Crystals of space group Cmme that contain antimony: lattice parameter a, lattice parameter b, density and formation energy

The table lists lattice parameter a, lattice parameter b, density and formation energy for 6 crystals of space group Cmme that contain antimony. All values were calculated at the PBE level with VASP 6.6.1.

```
crystal,a (Å),b (Å),density (g/cm³),formation energy (eV/atom)
Cd3SbAs,8.746,9.7809,6.1,0.08
Cd3SbP,8.225,9.8836,5.9,0.10
Cd3BiSb,9.196,10.2036,6.6,0.12
ScGeSbS4,7.559,10.6551,3.9,-0.71
ScGeSbSe4,7.912,11.1065,5.2,-0.64
ScGeSbTe4,8.482,11.8543,5.8,-0.38
```

A higher density mostly goes with a larger lattice parameter a. One exception: density is 5.9 g/cm³ for Cd3SbP and 5.8 g/cm³ for ScGeSbTe4, while lattice parameter a is 8.225 Å for Cd3SbP and 8.482 Å for ScGeSbTe4, so the lattice parameter a of Cd3SbP is smaller despite its higher density. Series with one element changing down a group: ScGeSbS4 7.559 Å, ScGeSbSe4 7.912 Å, ScGeSbTe4 8.482 Å. Lattice parameter a rises monotonically.